Calculations with PBE in SIESTA 5.4.2 were carried out for 14 crystals of space group Pm. The resulting degree of spin polarisation near the Fermi level and net spin moment per atom are summarized in the table. Prior to these calculations, the structures were relaxed with PBEsol.

\begin{tabular}{lrr}
\hline
crystal & degree of spin polarisation (\%) & net moment per atom (μB) \\
\hline
Al5CoNi2CuIr & 0.41 & 0.03 \\
CoPd & 72.64 & 1.07 \\
Fe2Co2BC & 54.29 & 0.75 \\
CoNi3Cu2Sn2 & 18.39 & 0.08 \\
Al5CoCuIrRu2 & 1.12 & 0.02 \\
CoPt5Si2Ge & 36.82 & 0.07 \\
MnCrB7C & 0.44 & 0.05 \\
Co2Ru2Si3Ge & 2.53 & 0.12 \\
CoNiPdPt & 67.25 & 0.84 \\
V3Ni4Si & 4.89 & 0.30 \\
V3AlO6 & 67.19 & 0.48 \\
CoIr5Si2Ge & 1.07 & 0.17 \\
Ni4Pd3Si & 42.11 & 0.16 \\
Al5CoCuPt2Ir & 2.42 & 0.04 \\
\hline
\end{tabular}

The net spin moment per atom is largest for CoPd (1.07 μB) and smallest for Al5CoCuIrRu2 (0.02 μB). In most cases, the net spin moment per atom is larger where the degree of spin polarisation near the Fermi level is higher. Counter to the trend, CoPt5Si2Ge shows a net spin moment per atom of 0.07 μB, which is smaller than the 0.17 μB found for CoIr5Si2Ge, even though CoPt5Si2Ge has the higher degree of spin polarisation near the Fermi level (36.82 % against 1.07 %). Al5CoCuIrRu2 and MnCrB7C likewise run counter to the trend, since for Al5CoCuIrRu2 a higher degree of spin polarisation near the Fermi level (1.12 % versus 0.44 %) is accompanied by a smaller net spin moment per atom (0.02 μB versus 0.05 μB). Averaged over the 3 crystals that contain palladium, the net spin moment per atom is 0.69 μB. For the other crystals, the average is 0.19 μB.